The table lists ionisation energy, minimum direct gap and electron affinity for 13 films that contain nitrogen. All values were calculated with r2SCAN+D3(BJ)-ATM in the unnamed plane-wave code.

| crystal | crystal structure | film | ionisation energy (eV) | minimum direct gap (eV) | electron affinity (eV) |
|---|---|---|---|---|---|
| InN(10-10) | wurtzite | 9.2 Å | 5.2 | 0.46 | 4.7 |
| HC2N3(110) | Cmc2_1 | 3.9 Å | 6.6 | 2.99 | 3.7 |
| ScN(001) | rock salt | 11.3 Å | 3.7 | 0.37 | 3.3 |
| MgGeN2(100) | Pna2_1 | 5.5 Å | 5.1 | 1.95 | 3.2 |
| Sc3AlN4(11-20) | R-3m | 4.6 Å | 3.4 | 0.29 | 3.2 |
| Hf2CN4(10-11) | P-3m1 | 5.7 Å | 5.8 | 3.26 | 2.6 |
| Y2ScInN4(010) | C2/m | 6.7 Å | 3.8 | 1.17 | 2.6 |
| Sc4InN5(110) | I4/mmm | 6.8 Å | 3.9 | 1.37 | 2.6 |
| NbN(110) | I4_1md | 17.5 Å | 2.9 | 0.39 | 2.5 |
| YScInN3(010) | Imm2 | 7.1 Å | 3.9 | 1.81 | 2.3 |
| ScAlN2(110) | P4/mmm | 19.3 Å | 3.7 | 1.41 | 2.3 |
| TaNO(010) | P2_1/c | 7.6 Å | 3.2 | 0.95 | 2.3 |
| Ca2NCl(11-20) | R-3m | 5.4 Å | 2.8 | 1.02 | 1.8 |

- The trend is positive. A higher ionisation energy usually comes with a larger minimum direct gap.
- InN(10-10) goes against this trend. Its ionisation energy is higher than that of ScAlN2(110), 5.2 eV against 3.7 eV. Yet its minimum direct gap is smaller, 0.46 eV against 1.41 eV.
- The minimum direct gap spans from 0.29 eV for Sc3AlN4(11-20) to 3.26 eV for Hf2CN4(10-11).
- InN(10-10) and MgGeN2(100) match closely in ionisation energy (5.2 eV, 5.1 eV). They part clearly in minimum direct gap (0.46 eV, 1.95 eV).